# Calculated transverse speed of sound, Poisson's ratio and lattice parameter a for crystals of space group P-43m that contain sulfur

Below are transverse speed of sound, Poisson's ratio and lattice parameter a of 13 crystals of space group P-43m that contain sulfur. We calculated them with LAMMPS at the Stillinger-Weber level.

| crystal | transverse speed of sound (km/s) | Poisson's ratio | a (Å) |
|---|---|---|---|
| Cd4TeS3 | 2.5 | 0.249 | 5.997 |
| Cd4SeS3 | 2.8 | 0.232 | 5.889 |
| Cd4Te3S | 2.0 | 0.286 | 6.318 |
| Zn4SeS3 | 2.7 | 0.325 | 5.501 |
| Cd3HgS4 | 2.6 | 0.255 | 5.841 |
| Cd4Se3S | 2.5 | 0.248 | 5.997 |
| CdHg3S4 | 2.0 | 0.315 | 5.853 |
| Hg4Se3S | 1.6 | 0.339 | 6.026 |
| ZnCd3S4 | 2.9 | 0.251 | 5.732 |
| Hg4Te3S | 1.4 | 0.349 | 6.306 |
| Hg4SeS3 | 1.7 | 0.341 | 5.913 |
| Hg4TeS3 | 1.6 | 0.346 | 6.004 |
| Zn3CdS4 | 2.9 | 0.317 | 5.524 |

Where the lattice parameter a is larger, the transverse speed of sound is usually lower. An example against the trend: Cd4Te3S has a lattice parameter a of 6.318 Å, Hg4TeS3 one of 6.004 Å. The transverse speed of sound of Cd4Te3S is 2.0 km/s, which is higher than 1.6 km/s for Hg4TeS3. Another exception is Cd4TeS3 compared with CdHg3S4. The larger lattice parameter a belongs to Cd4TeS3, with 5.997 Å versus 5.853 Å for CdHg3S4. The transverse speed of sound of Cd4TeS3 is still higher, at 2.5 km/s versus 2.0 km/s for CdHg3S4. Along Zn4SeS3 5.501 Å, Cd4SeS3 5.889 Å, Hg4SeS3 5.913 Å, every step down the group gives a higher value of lattice parameter a.